**Calculated electron affinity, minimum direct gap and ionisation energy for sheets that contain tin**

This table holds the electron affinity, minimum direct gap and ionisation energy of 6 sheets that contain tin, calculated with PBE+D3 in GPAW. Before these calculations I had relaxed all crystal structures with PBE+D3(BJ).

| crystal | form | electron affinity (eV) | minimum direct gap (eV) | ionisation energy (eV) |
|---|---|---|---|---|
| SnPbO2 | 4 layers | 2.7 | 1.6 | 3.43 |
| SnO | 4 layers | 3.9 | 1.8 | 4.21 |
| Mg2SnBr6 | single layer | 3.4 | 3.3 | 6.30 |
| GeSnS4 | 3 layers | 5.6 | 1.1 | 6.45 |
| SnS2 | 2 layers | 5.3 | 1.7 | 6.72 |
| SnSe2 | turned 180°, Se over Se | 5.1 | 1.0 | 5.76 |

GeSnS4 has the largest electron affinity in the table, 5.6 eV, and SnPbO2 has the smallest electron affinity, 2.7 eV. On the whole, the electron affinity is larger where the ionisation energy is higher. One pair that does not fit is Mg2SnBr6 (ionisation energy 6.30 eV, electron affinity 3.4 eV) and SnO (ionisation energy 4.21 eV, electron affinity 3.9 eV). The ionisation energy of Mg2SnBr6 is higher, and still its electron affinity is smaller.